17 point defects in crystals that contain scandium listed. Their maximum gap near the Fermi level and distance to the site's neighbours were calculated with PBEsol, run in VASP.

| crystal | crystal structure | defect | max. gap near the Fermi level (eV) | mean distance to neighbours (Å) |
|---|---|---|---|---|
| ScZnAlO4 | R3m | Si-doped, cell of 28 atoms | 2.95 | 1.76 |
| ScZnInO4 | R3m | Si-doped, cell of 28 atoms | 1.48 | 1.87 |
| ScBiO3 | R3c | Zr-doped, cell of 30 atoms | 2.91 | 2.10 |
| Y3ScO6 | R3 | Hf-doped, cell of 30 atoms | 4.44 | 2.12 |
| ScAl4InN6 | Cm | Cd-doped, cell of 36 atoms | 2.24 | 2.18 |
| Sc3In2N5 | C2/m | Zr-doped, cell of 30 atoms | 0.99 | 2.24 |
| NaScO2 | R-3m | Mg-doped, +4.5% biaxial strain in the (0001) plane, cell of 28 atoms | 3.93 | 2.26 |
| Sc3AlInN5 | R3m | 6.67% O | 0.58 | 2.28 |
| ScTlMo2O8 | P-3m1 | 12.5% P | 0.73 | 2.31 |
| Sc3InN4 | R-3m | 6.25% O | 0.60 | 2.32 |
| Sc4InN5 | R-3m | O-doped, cell of 30 atoms | 0.45 | 2.32 |
| YScIn2N4 | Pm | 6.25% C | 0.79 | 2.34 |
| YSc2InN4 | P2/m | 25% O | 0.98 | 2.35 |
| YScInN3 | I4mm | 3.7% O | 0.61 | 2.39 |
| Y2ScGaN4 | R-3m | Ca-doped, cell of 32 atoms | 0.62 | 2.41 |
| Y2ScInN4 | R-3m | Ca-doped, cell of 32 atoms | 0.91 | 2.42 |
| ScPtSb | half-Heusler | Ni-doped, cell of 24 atoms | 0.49 | 2.66 |

Where the maximum gap near the Fermi level is larger, the distance to the site's neighbours is mostly smaller. Ca-doped Y2ScInN4 is an exception with respect to Sc3AlInN5 with 6.67% O. Its maximum gap near the Fermi level is larger (0.91 eV against 0.58 eV), but its distance to the site's neighbours is larger (2.42 Å against 2.28 Å).